### Table: electron affinity, surface energy, band gap and ionisation energy, films with (010) faces that contain bismuth

For each of 8 films with (010) faces that contain bismuth, the electron affinity, surface energy, band gap and ionisation energy were calculated with PBE, using GPAW, and are entered in the table.

```
crystal           crystal structure    film  electron affinity (eV)  surface energy (J/m²)  band gap (eV)  ionisation energy (eV)
CuBiTeSe(010)                Pmc2_1  13.1 Å                   4.491                   0.13            0.2                    4.64
BiSb3Te4Se2(010)                 Cm   6.3 Å                   4.256                   0.26            0.6                    4.87
ZnBi(010)                      Pbca   8.1 Å                   4.064                   0.12            0.3                    4.33
BiSI(010)                      Pnma   8.3 Å                   3.837                   0.19            2.1                    5.97
Na2Bi2TeS3(010)                  Cm  10.4 Å                   3.782                   0.42            0.9                    4.73
BiSbTe2S(010)                  C2/m   4.2 Å                   3.678                   0.11            1.4                    5.08
BiSeCl(010)                    Pnma   4.2 Å                   3.531                   0.18            2.3                    5.85
Bi3SbTe5Se(010)                  Cm   4.3 Å                   3.509                   0.17            1.5                    4.99
```

There is a general tendency here for a higher ionisation energy to go with a larger band gap. Compare CuBiTeSe(010) with ZnBi(010): CuBiTeSe(010) has the higher ionisation energy (4.64 eV against 4.33 eV) but the smaller band gap (0.2 eV against 0.3 eV). BiSI(010) has the highest ionisation energy, at 5.97 eV. ZnBi(010) has the lowest, at 4.33 eV.